Worked example: surface energy and mean nearest-neighbour distance of films that contain silicon

We start with a table of 16 films that contain silicon. Its columns show the surface energy and mean nearest-neighbour distance, each calculated with UPET at the PET-OMat-S level.

| crystal | crystal structure | film | surface energy (J/m²) | mean nearest-neighbour distance (Å) |
|---|---|---|---|---|
| BaSi2(11-20) | P-3m1 | 8.1 Å | 0.5 | 2.7625 |
| Mg2Si(311) | antifluorite | 17.2 Å | 1.1 | 2.6740 |
| Y2Sc2Si3(11-20) | P-6m2 | 4.7 Å | 0.9 | 2.6632 |
| WSiGe(001) | Cmcm | 6.9 Å | 1.7 | 2.5820 |
| Ti2Ag2SiGe(100) | Pmn2_1 | 5.7 Å | 1.5 | 2.5698 |
| Ru2SiGe(100) | P2_1 | 4.8 Å | 1.7 | 2.4554 |
| Pt2SiGe(010) | P2_1/m | 3.7 Å | 0.8 | 2.4469 |
| PdPtSiGe(100) | Pmn2_1 | 7.1 Å | 1.1 | 2.4247 |
| Fe2Co5Ni2Si(110) | P4/mmm | 5.2 Å | 2.3 | 2.3774 |
| VNiSi(110) | half-Heusler | 7.8 Å | 2.0 | 2.3237 |
| CoAuSi4(11-20) | R-3m | 3.9 Å | 1.0 | 2.2962 |
| Si3Ge2C(100) | I-4m2 | 3.6 Å | 0.8 | 2.0905 |
| SiS2(110) | I-42d | 7.6 Å | 0.6 | 2.0776 |
| Si3Ge3C2(11-20) | P3m1 | 8.4 Å | 0.4 | 2.0630 |
| Si3GeSnC3(11-20) | P3m1 | 5.1 Å | 1.1 | 1.9235 |
| TaSiC2(11-20) | R3m | 8.0 Å | 1.9 | 1.9125 |

If you compare the surface energy with the mean nearest-neighbour distance, you will not find any clear pattern here. The surface energy ranges from 0.4 J/m² for Si3Ge3C2(11-20) up to 2.3 J/m² for Fe2Co5Ni2Si(110).